Calculated values of the minimum direct gap, ionisation energy and electron affinity are reported for 6 sheets that contain molybdenum. All calculations were performed with CP2K 2026.2 at the rev-vdW-DF2 level. All calculations were carried out on structures previously relaxed with PBE+D3(BJ).

```
crystal            form  minimum direct gap (eV)  ionisation energy (eV)  electron affinity (eV)
W2MoS6     single layer                      1.9                    5.93                   4.067
MoS2           2 layers                      1.8                    5.59                   4.403
MoSe2      single layer                      1.6                    5.44                   3.871
WMoSe4     single layer                      1.6                    5.24                   3.688
NbReMo2S8  single layer                      1.2                    5.61                   4.489
WMoTe4     single layer                      1.2                    4.77                   3.621
```

In most cases, the electron affinity is larger where the ionisation energy is higher. This tendency is not followed by W2MoS6 and MoS2. Although the ionisation energy of W2MoS6 is higher (5.93 eV against 5.59 eV), its electron affinity of 4.067 eV is smaller than the 4.403 eV of MoS2.